## Crystals of space group Cm that contain nitrogen: density, mean nearest-neighbour distance and formation energy

We ran PET-OMat-S+D3(BJ) calculations in UPET on 15 crystals of space group Cm that contain nitrogen, and what you see in the table are the resulting density, mean nearest-neighbour distance and formation energy.

```
crystal       density (g/cm³)  mean nearest-neighbour distance (Å)  formation energy (eV/atom)
YSc3InN5                 5.58                                2.233                      -1.607
YSc2Ga3N6                5.87                                2.123                      -1.034
Ga2InN3                  6.39                                1.986                      -0.378
TaNb2N3                 10.45                                2.215                      -1.236
GaAlN2                   4.73                                1.905                      -1.082
YSc2Al3N6                4.54                                2.082                      -1.534
Al2In3N5                 5.82                                1.971                      -0.593
SiGeSnN4                 6.23                                1.904                      -0.276
AlGa2P2N                 4.00                                2.079                      -0.477
YSc2GaN4                 5.38                                2.171                      -1.525
Al2Ga3InN6               5.43                                1.927                      -0.795
Al2Ga2InN5               5.33                                1.927                      -0.839
YSc2In3N6                6.71                                2.287                      -0.932
ScAl2Ga2InN6             4.97                                1.942                      -0.979
HfSiGeN4                 7.41                                1.870                      -0.831
```

The density spans from 4.00 g/cm³ for AlGa2P2N up to 10.45 g/cm³ for TaNb2N3. Knowing the formation energy of a crystal in this table doesn't really tell you much about its density.